**Crystals of space group Cmmm that contain platinum compared by density of states at the Fermi level and formation energy**

Below are calculated values of density of states at the Fermi level and formation energy for 6 crystals of space group Cmmm that contain platinum. The calculations used PBE in VASP. The mean atomic mass is given for reference. It follows from the formula alone.

```
crystal     DOS at the Fermi level (states/eV per atom)  formation energy (eV/atom)  mean atomic mass (u)
Al2GaNi2Pt                                         0.38                     −0.6106                    73
Al2GaPd2Pt                                         0.32                     −0.7592                    89
Fe3Co2Pt                                           0.99                     −0.0487                    80
Fe5Pt                                              0.63                     −0.0684                    79
Al2GaPtRu2                                         0.22                     −0.7148                    87
Al2GaCo2Pt                                         0.34                     −0.5598                    73
```

The highest formation energy here is −0.0487 eV/atom, for Fe3Co2Pt. The lowest is −0.7592 eV/atom, for Al2GaPd2Pt. In this table, the density of states at the Fermi level tends to be higher where the formation energy is higher. Compare Al2GaPtRu2 with Al2GaPd2Pt. The formation energy of Al2GaPtRu2 is higher, at −0.7148 eV/atom versus −0.7592 eV/atom. Its density of states at the Fermi level, at 0.22 states/eV per atom versus 0.32 states/eV per atom, is lower all the same.